# A table of surface energy and mean nearest-neighbour distance for films that contain arsenic

The table below lists the surface energy and mean nearest-neighbour distance of 9 films that contain arsenic, all calculated with SevenNet-l3i5 in SevenNet.

```
crystal	crystal structure	film	surface energy (J/m²)	mean nearest-neighbour distance (Å)
CuAsS(010)	Pnma	7.7 Å	0.294	2.2522
AlInSbAs(11-20)	R3m	4.4 Å	0.392	2.5733
In6SbAs3P2(10-10)	P31m	12.9 Å	0.462	2.6227
Ga6As5P(010)	Cm	12.1 Å	0.534	2.4224
GaAs(110)	zinc blende	8.1 Å	0.548	2.4566
Ga3As2P(11-20)	P3m1	5.9 Å	0.634	2.4086
YAs(001)	rock salt	5.7 Å	0.639	2.8437
AlGa4AsP4(11-20)	R3m	5.8 Å	0.753	2.3640
RuAs(001)	Pnma	9.5 Å	1.042	2.4834
```

Looking down the surface energy column, the largest value belongs to RuAs(001) (1.042 J/m²) and the smallest to CuAsS(010) (0.294 J/m²). Sorting by surface energy leaves the mean nearest-neighbour distance scattered without a clear pattern.